## Results for crystals of space group Im-3: lattice parameter a, net spin moment per atom outside the frozen 4f shells and formation energy

Here are 13 crystals of space group Im-3. For each one we give the lattice parameter a, net spin moment per atom outside the frozen 4f shells and formation energy, calculated with PBE+U in VASP.

| crystal | a (Å) | net moment per atom, without frozen 4f (μB) | formation energy (eV/atom) |
|---|---|---|---|
| DyCo3Ni4O12 | 7.295 | 0.10 | -1.44 |
| ErMn3Ni4O12 | 7.357 | 0.80 | -1.72 |
| PrFe4Co3O12 | 7.497 | 0.20 | -1.77 |
| PrMn4Cu3O12 | 7.468 | 0.80 | -1.84 |
| TmMn4Cu3O12 | 7.400 | 0.80 | -1.84 |
| NdMn4Cu3O12 | 7.457 | 0.80 | -1.84 |
| DyMn4Cu3O12 | 7.415 | 0.80 | -1.85 |
| DyMn4Co3O12 | 7.427 | 1.10 | -1.95 |
| PrMn4Fe3O12 | 7.534 | 1.25 | -2.01 |
| DyZn3Cr4O12 | 7.427 | 0.45 | -2.17 |
| HoMn4Cr3O12 | 7.485 | 1.25 | -2.19 |
| NdMn7O12 | 7.564 | 1.40 | -2.24 |
| ErCr7O12 | 7.476 | 1.05 | -2.39 |

In most cases a larger net spin moment per atom outside the frozen 4f shells goes with a lower formation energy. Take ErMn3Ni4O12 and DyZn3Cr4O12. The net spin moment per atom outside the frozen 4f shells of ErMn3Ni4O12 is larger, 0.80 μB against 0.45 μB. But its formation energy is higher, -1.72 eV/atom against -2.17 eV/atom. PrMn4Fe3O12 and ErCr7O12 are another exception. PrMn4Fe3O12 has the larger net spin moment per atom outside the frozen 4f shells (1.25 μB against 1.05 μB). Yet its formation energy is higher: -2.01 eV/atom against -2.39 eV/atom. DyCo3Ni4O12 has the highest formation energy in the table, at -1.44 eV/atom. ErCr7O12 has the lowest formation energy, at -2.39 eV/atom. Among the crystals that contain chromium, 3 in all, the mean formation energy is -2.25 eV/atom. Among the others it is -1.85 eV/atom.